## Computed values of volumes per atom for crystals of three elements

This table records the volumes per atom calculated for 14 crystals of three elements. VASP 6.6.1 was used with PBE throughout. The mean atomic mass in the table was not a result of the calculations but followed from the formula.

```
crystal,volume per atom (Å³),mean atomic mass (u)
SiC2F (P6/mmm),10.3,18
GaIn3P4 (P4/mmm),20.4,67
Sn2Bi3O3 (P4/mmm),22.5,114
Zn2Tl2Ag (I4/mmm),23.7,129
Pd3PtSi (P6/mmm),20.7,108
GaCu6Si (P1),12.6,60
Rb2ZrH4 (R-3m),21.4,38
Li2ZnO2 (Pn-3m),10.3,22
Mg2TiN2 (P6_3/mmc),13.8,25
InSb2As3 (P4mm),24.9,97
SiGe5C6 (P3m1),11.9,39
GeSn2Te4 (R-3m),31.0,117
Zn4SiN (F-43m),14.8,51
AlB3P4 (I-42m),13.8,23
```

- The 5 crystals that contain silicon had a mean volume per atom of 14.1 Å³, the others one of 20.2 Å³.
- Crystals with a higher mean atomic mass mostly had a larger volume per atom as well.
- The tendency did not hold for GaCu6Si and Rb2ZrH4. GaCu6Si had a mean atomic mass of 60 u and a volume per atom of 12.6 Å³, while Rb2ZrH4 had 38 u and 21.4 Å³, so the higher mean atomic mass came with the smaller volume per atom.
- The values for SiGe5C6 and AlB3P4 did not follow the tendency either. The mean atomic mass was 39 u for SiGe5C6 and 23 u for AlB3P4, so it was higher for SiGe5C6, and yet the volume per atom of SiGe5C6, at 11.9 Å³, was smaller than the 13.8 Å³ of AlB3P4.